Computed density and volume per atom for a set of crystals that contain platinum

The table below collects the calculated density and volume per atom of 15 crystals that contain platinum, obtained with PET-OMat-S in UPET. Mean atomic masses are taken from the formula rather than from the calculations.

```json
[
  {"crystal": "Co2NiPt", "structure": "P4/mmm", "mean atomic mass (u)": 92.9, "density (g/cm³)": 12.66, "volume per atom (Å³)": 12.185},
  {"crystal": "Al4Co2NiPt", "structure": "P4/mmm", "mean atomic mass (u)": 59.9, "density (g/cm³)": 7.96, "volume per atom (Å³)": 12.502},
  {"crystal": "Mn3Co2Ni4Pt3", "structure": "P2/m", "mean atomic mass (u)": 91.9, "density (g/cm³)": 11.97, "volume per atom (Å³)": 12.749},
  {"crystal": "ZnNi3Pt2", "structure": "C2/m", "mean atomic mass (u)": 105.3, "density (g/cm³)": 13.51, "volume per atom (Å³)": 12.937},
  {"crystal": "NiPtRu2", "structure": "Pmmm", "mean atomic mass (u)": 114.0, "density (g/cm³)": 13.95, "volume per atom (Å³)": 13.569},
  {"crystal": "Fe2PdPt", "structure": "P4mm", "mean atomic mass (u)": 103.3, "density (g/cm³)": 12.37, "volume per atom (Å³)": 13.863},
  {"crystal": "AlCoPt2", "structure": "R3m", "mean atomic mass (u)": 119.0, "density (g/cm³)": 13.96, "volume per atom (Å³)": 14.156},
  {"crystal": "Al4NiPt3", "structure": "R3", "mean atomic mass (u)": 94.0, "density (g/cm³)": 10.93, "volume per atom (Å³)": 14.280},
  {"crystal": "MnFeNiPt5", "structure": "Immm", "mean atomic mass (u)": 143.1, "density (g/cm³)": 16.44, "volume per atom (Å³)": 14.454},
  {"crystal": "Pt2Si", "structure": "antifluorite", "mean atomic mass (u)": 139.4, "density (g/cm³)": 14.75, "volume per atom (Å³)": 15.698},
  {"crystal": "Pt2Ge", "structure": "I4/mmm", "mean atomic mass (u)": 154.3, "density (g/cm³)": 14.99, "volume per atom (Å³)": 17.085},
  {"crystal": "SrPtSi3", "structure": "I4mm", "mean atomic mass (u)": 73.4, "density (g/cm³)": 6.47, "volume per atom (Å³)": 18.832},
  {"crystal": "LuCd2Pt", "structure": "P4/mmm", "mean atomic mass (u)": 148.7, "density (g/cm³)": 11.82, "volume per atom (Å³)": 20.885},
  {"crystal": "Pt4GeTe5", "structure": "R-3m", "mean atomic mass (u)": 149.1, "density (g/cm³)": 10.98, "volume per atom (Å³)": 22.540},
  {"crystal": "Rb2Pt3Se4", "structure": "Fmmm", "mean atomic mass (u)": 119.1, "density (g/cm³)": 6.74, "volume per atom (Å³)": 29.330}
]
```

In general, a higher mean atomic mass goes together with a larger volume per atom, though not in every case. For NiPtRu2, the mean atomic mass of 114.0 u exceeds the 73.4 u of SrPtSi3, yet its volume per atom is smaller, 13.569 Å³ against 18.832 Å³, contrary to the trend.